For 10 crystals that contain cobalt, the degree of spin polarisation near the Fermi level and Fermi velocity were calculated with AM05 using SIESTA 5.4.2. The results are collected in the following table. No calculation is involved in the mean atomic mass, which is fixed by the chemical formula.

| crystal | structure | degree of spin polarisation (%) | mean Fermi velocity (×10⁵ m/s) | mean atomic mass (u) |
|---|---|---|---|---|
| MnCo2Si | Heusler | 88 | 4.9 | 50 |
| Co2AgRh | P3m1 | 21 | 3.7 | 82 |
| Fe2Co | Fmmm | 31 | 3.5 | 57 |
| Co3Au | Cu3Au type | 76 | 3.3 | 93 |
| CoAu | R-3m | 78 | 3.1 | 128 |
| AlCoRh | P3m1 | 34 | 2.9 | 63 |
| CoSi | CsCl type | 47 | 2.6 | 44 |
| CoNi | CsCl type | 79 | 2.1 | 59 |
| Ti2CoCu | P4mm | 16 | 1.9 | 55 |
| Co2NCl | P3m1 | 38 | 1.3 | 42 |

Knowledge of the Fermi velocity of a crystal in this table gives little indication of its degree of spin polarisation near the Fermi level. The crystals MnCo2Si and Ti2CoCu mark the two ends of the range in degree of spin polarisation near the Fermi level, with 88 % and 16 %, respectively.